**Table of band gaps: crystals of space group P-3m1 that contain oxygen**

Calculated values of band gaps follow for 16 crystals of space group P-3m1 that contain oxygen. Method: LDA. Program: CP2K 2026.2. Geometries come from an earlier relaxation with PBEsol. Mean atomic mass is not a calculated result. It follows from the formula. With LDA, calculated band gaps tend to come out smaller than the measured values.

```
crystal,band gap (eV),mean atomic mass (u)
ScAl3O6,4.09,22.2
La2O3,3.71,65.2
ScTlMo2O8,3.43,47.4
Sc2O3,3.37,27.6
Y3ScO6,3.24,40.8
ScAl2InO6,2.85,31.0
ScGa3O6,2.32,35.0
ScAlCu2O4,1.83,32.9
AlGaCu2O4,1.28,36.0
Ti4In2CO,0.00,56.1
Mn2CdSnO6,0.00,43.7
ScMn2InO6,0.00,36.6
Na2MnO2,0.00,26.6
Mn2CdSiO6,0.00,34.6
Na2CuO2,0.00,28.3
CdCo2SiO6,0.00,35.4
```

The band gap and the mean atomic mass appear unrelated across this table. For ScTlMo2O8 and Sc2O3 the band gap is nearly equal, 3.43 eV against 3.37 eV, whilst the mean atomic mass is 47.4 u against 27.6 u.